# Computed formation energy, elastic constant C11 and volume per atom of crystals that contain silicon

Each row is one of 10 crystals that contain silicon. The columns give the formation energy, elastic constant C11 and volume per atom. These are calculated values, obtained with MACE-MPA-0 in MACE.

| crystal | structure | formation energy (eV/atom) | C11 (GPa) | volume per atom (Å³) |
|---|---|---|---|---|
| SiSn2Pb7 | R3m | 0.288 | 41.31 | 38.4 |
| SiGe7 | P3m1 | 0.005 | 137.51 | 23.0 |
| SiGe | P3m1 | 0.020 | 140.45 | 21.7 |
| Nb3W2Si3 | P6_3/mcm | -0.434 | 388.80 | 15.6 |
| Ni2Pt2IrSi4 | P3m1 | -0.330 | 171.03 | 15.0 |
| YNbBe2Si2 | P-3m1 | -0.533 | 271.07 | 14.9 |
| HfSi4Ge2C3 | P3m1 | -0.035 | 216.66 | 14.1 |
| CoWSi2Ge2 | P4/mmm | -0.025 | 274.81 | 13.6 |
| TiNi4Si3 | R3 | -0.489 | 209.47 | 11.8 |
| ZrSi2GeO8 | I-42m | -2.423 | 323.65 | 10.3 |

Crystals with a higher formation energy mostly have a lower elastic constant C11. There are exceptions. One exception is CoWSi2Ge2. It has a higher formation energy than TiNi4Si3 (-0.025 eV/atom against -0.489 eV/atom), but its elastic constant C11 is higher (274.81 GPa against 209.47 GPa). The elastic constant C11 is highest for Nb3W2Si3 and lowest for SiSn2Pb7. The values are 388.80 GPa and 41.31 GPa. These calculations do not show whether all of these crystals can be made. Some exist only on paper.